## A look at density and lattice parameter a across crystals of space group I4/mcm that contain silver

So what's in the table: 6 crystals of space group I4/mcm that contain silver, with density and lattice parameter a for each, worked out using PBE in VASP.

```
crystal,density (g/cm³),a (Å)
RbAgF3,4.77,6.2911
AgAs2,7.13,6.5919
In2Ag,7.98,6.9518
CsAgF3,5.27,6.5429
Ta2Ag,14.23,6.5611
KAgF3,4.01,6.2066
```

- The highest density in the table belongs to Ta2Ag, at 14.23 g/cm³, and the lowest to KAgF3, at 4.01 g/cm³.
- In most cases, a crystal with a higher density also has a larger lattice parameter a.
- One exception is Ta2Ag against AgAs2: Ta2Ag has the higher density (14.23 g/cm³ versus 7.13 g/cm³), but its lattice parameter a is smaller, 6.5611 Å versus 6.5919 Å.
- The 3 crystals that contain fluorine have a mean density of 4.68 g/cm³, the rest 9.78 g/cm³.

One thing to remember about PBE: it tends to overestimate volumes slightly, which pushes densities slightly down.